Calculated band gaps of crystals of space group I-4 that contain phosphorus

Listed here are band gaps for 9 crystals of space group I-4 that contain phosphorus. The values were obtained from calculations with GLLB-SC in GPAW. All structures had previously been relaxed using r2SCAN. Unlike the other columns, the mean atomic mass follows from the formula alone.

| crystal | mean atomic mass (u) | band gap (eV) |
|---|---|---|
| AlPO4 | 20.3 | 10.38 |
| Be2SiSnP4 | 36.1 | 1.58 |
| Al4SbAs2P | 51.3 | 1.98 |
| MgCdSi2P4 | 39.6 | 2.58 |
| Mg2SiGeP4 | 34.2 | 2.48 |
| BPO4 | 17.6 | 11.92 |
| GaPO4 | 27.4 | 8.51 |
| SiSnPb2P4 | 85.6 | 0.51 |
| InPS4 | 45.7 | 4.13 |

Crystals with a higher mean atomic mass mostly have a smaller band gap. Not all crystals follow this pattern. For InPS4, the mean atomic mass is 45.7 u and thus higher than the 36.1 u of Be2SiSnP4, while the band gap of InPS4 (4.13 eV) is larger than that of Be2SiSnP4 (1.58 eV). At the top of the range in band gap stands BPO4 with 11.92 eV. At the bottom stands SiSnPb2P4 with 0.51 eV.